For 11 crystals that contain tantalum, density and volume per atom were calculated with PBEsol in the unnamed plane-wave code, and the table gives the results. The mean atomic mass column follows directly from each formula.

```json
[
  {"crystal": "TaIn", "structure": "CsCl type", "density (g/cm³)": 13.0, "mean atomic mass (u)": 147.9, "volume per atom (Å³)": 18.90},
  {"crystal": "Ta3In5", "structure": "Im-3m", "density (g/cm³)": 11.8, "mean atomic mass (u)": 139.6, "volume per atom (Å³)": 19.69},
  {"crystal": "TaNb4Ru5", "structure": "C2/m", "density (g/cm³)": 11.4, "mean atomic mass (u)": 105.8, "volume per atom (Å³)": 15.47},
  {"crystal": "TaC", "structure": "P6_3mc", "density (g/cm³)": 11.7, "mean atomic mass (u)": 96.5, "volume per atom (Å³)": 13.72},
  {"crystal": "TaMoAs4", "structure": "P2/m", "density (g/cm³)": 9.3, "mean atomic mass (u)": 96.1, "volume per atom (Å³)": 17.10},
  {"crystal": "Ta2NbP3", "structure": "Amm2", "density (g/cm³)": 9.8, "mean atomic mass (u)": 91.3, "volume per atom (Å³)": 15.51},
  {"crystal": "Ta3WO8", "structure": "C2/m", "density (g/cm³)": 10.3, "mean atomic mass (u)": 71.2, "volume per atom (Å³)": 11.48},
  {"crystal": "KTaO2", "structure": "P6_3/mmc", "density (g/cm³)": 8.5, "mean atomic mass (u)": 63.0, "volume per atom (Å³)": 12.35},
  {"crystal": "SrTaZnO4", "structure": "I4mm", "density (g/cm³)": 6.8, "mean atomic mass (u)": 56.8, "volume per atom (Å³)": 13.83},
  {"crystal": "Ti3TaAl2N2", "structure": "P3m1", "density (g/cm³)": 6.5, "mean atomic mass (u)": 50.8, "volume per atom (Å³)": 13.08},
  {"crystal": "Mg2TaAlO6", "structure": "Fm-3m", "density (g/cm³)": 5.4, "mean atomic mass (u)": 35.3, "volume per atom (Å³)": 10.85}
]
```

Where the density is higher, the mean atomic mass is mostly higher too. The tendency fails for Ta3WO8 and TaMoAs4: density 10.3 g/cm³ against 9.3 g/cm³, mean atomic mass 71.2 u against 96.1 u. The crystal with the higher density, Ta3WO8, has the lower mean atomic mass.

TaMoAs4 has the heavier atoms but is still the less dense of the two, because they take up more room: 17.10 Å³ per atom against 11.48 Å³ for Ta3WO8. The density is highest for TaIn and lowest for Mg2TaAlO6.